### Calculated volume per atom and elastic constant C44 of crystals of three elements

For each of 17 crystals of three elements, the table gives volume per atom and elastic constant C44. Values are results of PBE+D4 calculations carried out with CP2K 2026.2.

| crystal | structure | volume per atom (Å³) | C44 (GPa) |
|---|---|---|---|
| GaInN2 | P3m1 | 13.694 | 58 |
| Li4SeS | R-3m | 16.444 | 31 |
| KBiO2 | R-3m | 17.663 | 34 |
| Al3AsP2 | I-4m2 | 21.106 | 60 |
| Zn2SeS | P-4m2 | 21.177 | 41 |
| ZnHgS2 | P-4m2 | 22.619 | 30 |
| BaLiCl3 | cubic perovskite | 22.858 | 22 |
| GaInS2 | P-6m2 | 23.522 | 13 |
| Al2SbP | P-4m2 | 24.391 | 47 |
| MgZnSe2 | R3m | 24.734 | 15 |
| Al3SbAs2 | I-4m2 | 24.825 | 47 |
| GaInSe2 | P-6m2 | 26.803 | 12 |
| Ga2TeSe | P-6m2 | 27.268 | 11 |
| BiSbSe3 | R3m | 27.345 | 32 |
| In2SeS | P-6m2 | 27.702 | 12 |
| In3SbP2 | P3m1 | 28.761 | 21 |
| K3SbTe4 | I-43m | 37.480 | 4 |

At the upper end of the elastic constant C44 range is Al3AsP2 with 60 GPa. At the lower end is K3SbTe4 with 4 GPa. There is a tendency for the volume per atom to be smaller in crystals whose elastic constant C44 is higher, with some exceptions. BiSbSe3 and GaInS2 do not follow this tendency. BiSbSe3 has the higher elastic constant C44 (32 GPa against 13 GPa), but its volume per atom (27.345 Å³) is larger than that of GaInS2 (23.522 Å³).